### Silicon-doped crystals: substitution energy and maximum atomic spin moment

The following table gives calculated values of substitution energy and maximum atomic spin moment for 12 silicon-doped crystals. All calculations used PBEsol and were run in Quantum ESPRESSO 7.5.

<table>
<tr><th>crystal</th><th>crystal structure</th><th>defect</th><th>substitution energy (eV)</th><th>max. spin moment of an atom (μB)</th></tr>
<tr><td>GaAl3N4</td><td>P-43m</td><td>Si-doped, cell of 32 atoms</td><td>2.0</td><td>0.170</td></tr>
<tr><td>BN</td><td>–</td><td>Si-doped, sheet, cell of 32 atoms</td><td>7.9</td><td>0.148</td></tr>
<tr><td>InAlN2</td><td>Cm</td><td>Si-doped, +1% biaxial strain in the (10-10) plane, cell of 32 atoms</td><td>4.4</td><td>0.190</td></tr>
<tr><td>Y2O3</td><td>C2/m</td><td>Si-doped, cell of 45 atoms</td><td>10.2</td><td>0.593</td></tr>
<tr><td>MgSnP2S6</td><td>–</td><td>Si-doped, sheet, cell of 30 atoms</td><td>−0.7</td><td>0.054</td></tr>
<tr><td>NaPN2</td><td>I-42d</td><td>Si-doped, cell of 32 atoms</td><td>0.8</td><td>0.076</td></tr>
<tr><td>SrMg2N2</td><td>P4mm</td><td>Si-doped, cell of 40 atoms</td><td>2.2</td><td>0.254</td></tr>
<tr><td>Na3AsSe3</td><td>P2_13</td><td>Si-doped, cell of 28 atoms</td><td>0.1</td><td>0.187</td></tr>
<tr><td>Ag3AsS3</td><td>R3c</td><td>Si-doped, cell of 28 atoms</td><td>0.0</td><td>0.102</td></tr>
<tr><td>LiBO2</td><td>I-42d</td><td>Si-doped, cell of 32 atoms</td><td>4.3</td><td>0.062</td></tr>
<tr><td>Sc3Al2N5</td><td>C2/m</td><td>Si-doped, cell of 30 atoms</td><td>7.4</td><td>0.205</td></tr>
<tr><td>SrTiO3</td><td>I4/mcm</td><td>Si-doped, cell of 40 atoms</td><td>10.4</td><td>0.455</td></tr>
</table>

At one end of the substitution energy range stands Si-doped SrTiO3 with 10.4 eV. At the other end stands Si-doped MgSnP2S6 with −0.7 eV. Crystals with a higher substitution energy tend to have a larger maximum atomic spin moment as well. An exception: Si-doped BN has a higher substitution energy than Si-doped SrMg2N2 (7.9 eV and 2.2 eV), but the maximum atomic spin moment of Si-doped BN, 0.148 μB, is smaller than that of Si-doped SrMg2N2, 0.254 μB.

The defect energies are for neutral defects, with atoms exchanged with the pure elements.